For 7 crystals of two elements, the Fermi velocity, formation energy and density of states near the Fermi level were calculated with PBEsol, using GPAW. The results are gathered in the table below. The column with the mean atomic mass is not calculated. Its values follow from the formula of each crystal.

```
crystal  structure  mean Fermi velocity (×10⁵ m/s)  formation energy (eV/atom)  DOS within 0.2 eV of the Fermi level (states/eV per atom)  mean atomic mass (u)
HfTa          Cmmm                           4.257                      0.1626                                                       1.60                   180
TiGa3       I4/mmm                           5.552                     −0.4415                                                       0.36                    64
Ca2P          R-3m                           2.900                     −0.8617                                                       0.62                    37
Co3Ir        P-6m2                           2.661                      0.0723                                                       1.23                    92
AgAu     NiAs type                           8.037                      0.2364                                                       0.28                   152
Ru3Mo        P-6m2                           4.806                      0.0411                                                       0.94                   100
PdGe     CsCl type                           8.216                     −0.3013                                                       0.45                    90
```

The density of states near the Fermi level of HfTa, 1.60 states/eV per atom, is the highest in the table, while that of AgAu, 0.28 states/eV per atom, is the lowest. The Fermi velocity and the density of states near the Fermi level tend to move in opposite directions: where the Fermi velocity is higher, the density of states near the Fermi level is mostly lower. We should not read too much into this tendency. For HfTa the Fermi velocity is 4.257 ×10⁵ m/s and for Ca2P it is 2.900 ×10⁵ m/s, so HfTa has the higher Fermi velocity. Its density of states near the Fermi level, however, is higher, at 1.60 states/eV per atom against 0.62 states/eV per atom.